## Calculated values for crystals of space group Pm that contain oxygen: bulk modulus and shear modulus

Here we turn to 12 crystals of space group Pm that contain oxygen. Their bulk modulus and shear modulus, as listed in the table, come from calculations with MACE-MPA-0 performed in MACE 0.3.16. Unlike the other columns, the mean atomic mass requires no calculation, since it is fixed by the formula.

```
crystal       bulk modulus (GPa)  mean atomic mass (u)  shear modulus (GPa)
LiAgCO3                     33.6                  29.1                10.35
Cs2Y2S3O                    37.6                  69.5                22.01
Ca4Se3SO12                  64.8                  31.1                28.17
Mg3Hg5O8                    86.1                  75.2                19.11
MgMn2CdO4                   94.4                  38.8                25.02
Mg3CdO4                     97.3                  31.2                35.37
Mg2ZnCuO4                  105.0                  30.2                28.52
ZnCdCu2O4                  108.1                  46.1                18.54
Al2In2CdHgO8               140.0                  51.8                36.51
ZrSi2GeO8                  230.7                  29.0               136.34
TiSi2GeO8                  233.3                  25.4               155.39
HfSi2GeO8                  238.8                  36.3               146.58
```

Broadly speaking, shear modulus and bulk modulus move together: the crystals whose shear modulus is higher mostly show a higher bulk modulus. A comparison of Ca4Se3SO12 with ZnCdCu2O4 runs the other way. With 28.17 GPa against 18.54 GPa, the shear modulus of Ca4Se3SO12 is higher, while its bulk modulus, 64.8 GPa against 108.1 GPa, is lower.